All values below come from LDA calculations in GPAW and give the electron affinity, surface energy and band gap of 12 films with (100) faces that contain oxygen.

| crystal | crystal structure | film | electron affinity (eV) | surface energy (J/m²) | band gap (eV) |
|---|---|---|---|---|---|
| HfO2(100) | P4_2/nmc | 7.1 Å | 2.43 | 1.432 | 3.598 |
| ZrHfO4(100) | Pmmn | 7.1 Å | 2.60 | 1.407 | 3.419 |
| CuBiSeO(100) | P4/nmm | 3.9 Å | 3.62 | 0.582 | 0.358 |
| SrTiO3(100) | I4/mcm | 8.2 Å | 4.02 | 1.360 | 2.508 |
| Mg3Zn2O5(100) | C2/m | 17.1 Å | 4.17 | 2.827 | 0.148 |
| ZnO(100) | P4_2/mnm | 8.3 Å | 4.73 | 0.800 | 1.138 |
| InHO2(100) | Pmn2_1 | 4.9 Å | 4.79 | 1.578 | 1.556 |
| TiSnO4(100) | I-4m2 | 3.8 Å | 5.09 | 0.853 | 2.951 |
| SnSiO4(100) | P-42_1m | 4.4 Å | 5.55 | 0.896 | 2.677 |
| TiO2(100) | Pbcn | 9.0 Å | 5.64 | 1.603 | 2.438 |
| GeO2(100) | rutile | 11.0 Å | 6.50 | 1.412 | 2.163 |
| SiPbO4(100) | Pmn2_1 | 6.0 Å | 7.40 | 0.651 | 0.379 |

Knowing the surface energy of a crystal here says little about its band gap.